**Calculated maximum atomic spin moment and gap between filled and empty levels for point defects in crystals that contain caesium**

The data set contains 15 point defects in crystals that contain caesium. For each, the maximum atomic spin moment and gap between filled and empty levels were calculated with PBE, using SIESTA 5.4.2.

```
crystal      crystal structure                                               defect  max. spin moment of an atom (μB)  gap between filled and empty levels (eV)
Cs2PtCl6                 Fm-3m                         Cs vacancy, cell of 35 atoms                               0.1                                      0.00
CsF                  rock salt                          F vacancy, cell of 31 atoms                               0.1                                      0.00
Cs3RbF4                  Pm-3m  F vacancy (next to 4 Cs and 2 Rb), cell of 31 atoms                               0.1                                      0.00
Cs2SnCl6                 Fm-3m                           Al-doped, cell of 36 atoms                               0.1                                      0.00
CsReO4                I4_1/amd                            W-doped, cell of 24 atoms                               0.2                                      0.04
CsNaH2O2                    Pm                         Na vacancy, cell of 47 atoms                               0.3                                      0.00
CsKPdBr4                  Pmmm                         Pd vacancy, cell of 27 atoms                               0.5                                      0.48
Cs4PtIrF12               P-3m1                     H interstitial, cell of 37 atoms                               0.5                                      0.00
Cs2Tl2Cl3F3                R3m                           Si-doped, cell of 30 atoms                               0.5                                      0.36
CsCdF3                    R-3m        25% Au, +3% biaxial strain in the (111) plane                               0.6                                      0.58
Cs3Sb2Br9                P-3m1                     H interstitial, cell of 29 atoms                               0.6                                      0.36
Cs3AlO3                 P2_1/c                            P-doped, cell of 28 atoms                               0.8                                      0.55
CsHSO4                  P2_1/c                            P-doped, cell of 28 atoms                               0.8                                      0.56
Cs2CdPbCl6              P4/mmm                           Se-doped, cell of 40 atoms                               0.8                                      0.08
Cs2CrAgCl6               P-3m1                    Cs interstitial, cell of 31 atoms                               3.7                                      0.65
```

As a tendency, the maximum atomic spin moment is larger for crystals whose gap between filled and empty levels is larger. One case that departs from this is W-doped CsReO4, whose gap between filled and empty levels of 0.04 eV exceeds the 0.00 eV of the H interstitial in Cs4PtIrF12, while its maximum atomic spin moment of 0.2 μB is smaller than the 0.5 μB of the H interstitial in Cs4PtIrF12. Another exception is found for the Pd vacancy in CsKPdBr4 and Se-doped Cs2CdPbCl6. Of the two, the Pd vacancy in CsKPdBr4 has the larger gap between filled and empty levels, at 0.48 eV against 0.08 eV, while its maximum atomic spin moment (0.5 μB) is smaller than that of Se-doped Cs2CdPbCl6 (0.8 μB).